Crystals with the zinc-blende structure: calculated effective hole mass, effective electron mass and minimum direct gap

The table gives the effective hole mass, effective electron mass and minimum direct gap calculated for 6 crystals with the zinc-blende structure. The calculations were performed with GPAW at the GLLB-SC level. The structures used here were obtained from a preceding relaxation with r2SCAN. Unlike the other columns, the mean atomic mass is determined by the composition alone and was not calculated.

```json
[
  {"crystal": "CuCl", "hole mass (mₑ)": 1.06, "electron mass (mₑ)": 0.30, "mean atomic mass (u)": 49, "minimum direct gap (eV)": 2.5},
  {"crystal": "CuBr", "hole mass (mₑ)": 0.59, "electron mass (mₑ)": 0.21, "mean atomic mass (u)": 72, "minimum direct gap (eV)": 2.1},
  {"crystal": "CuI", "hole mass (mₑ)": 0.40, "electron mass (mₑ)": 0.17, "mean atomic mass (u)": 95, "minimum direct gap (eV)": 2.6},
  {"crystal": "CdSe", "hole mass (mₑ)": 0.24, "electron mass (mₑ)": 0.09, "mean atomic mass (u)": 96, "minimum direct gap (eV)": 1.4},
  {"crystal": "BAs", "hole mass (mₑ)": 0.23, "electron mass (mₑ)": 0.29, "mean atomic mass (u)": 43, "minimum direct gap (eV)": 3.9},
  {"crystal": "InP", "hole mass (mₑ)": 0.17, "electron mass (mₑ)": 0.08, "mean atomic mass (u)": 73, "minimum direct gap (eV)": 1.4}
]
```

In most cases, the effective hole mass is larger where the effective electron mass is larger. Contrary to this tendency, BAs has a larger effective electron mass than CuI (0.29 mₑ against 0.17 mₑ), while its effective hole mass is smaller (0.23 mₑ against 0.40 mₑ).